The table below lists the ionisation energy and band gap of 7 films with (111) faces that contain germanium, as calculated with PBE in GPAW 26.7.0. All calculations start from geometries that had been relaxed with PBEsol.

| crystal | crystal structure | film | ionisation energy (eV) | band gap (eV) |
|---|---|---|---|---|
| Mg4Be2Ge3(111) | – | 11 Å, Be at the surface | 4.746 | 0.22 |
| Ge4Br(111) | – | 13 Å, H-capped, Br at the surface | 5.405 | 0.24 |
| Ge4F(111) | – | 13 Å, H-capped, F at the surface | 7.013 | 0.24 |
| Ge4Cl(111) | – | 13 Å, H-capped, Cl at the surface | 5.863 | 0.27 |
| Ge4H(111) | – | 13 Å, H-capped, H at the surface | 4.415 | 0.38 |
| Mg2Ge(111) | – | 11 Å, Mg at the surface | 3.239 | 0.45 |
| Ge(111) | diamond | 13.1 Å, H-capped | 4.260 | 0.46 |

Among the crystals in the table, Ge4F(111) has the highest ionisation energy, at 7.013 eV, while Mg2Ge(111) has the lowest, at 3.239 eV. As a rule, those crystals whose ionisation energy is higher have a band gap that is smaller. An exception is Ge4Cl(111) compared with Mg4Be2Ge3(111). Its ionisation energy is higher: 5.863 eV versus 4.746 eV. Its band gap is larger: 0.27 eV versus 0.22 eV.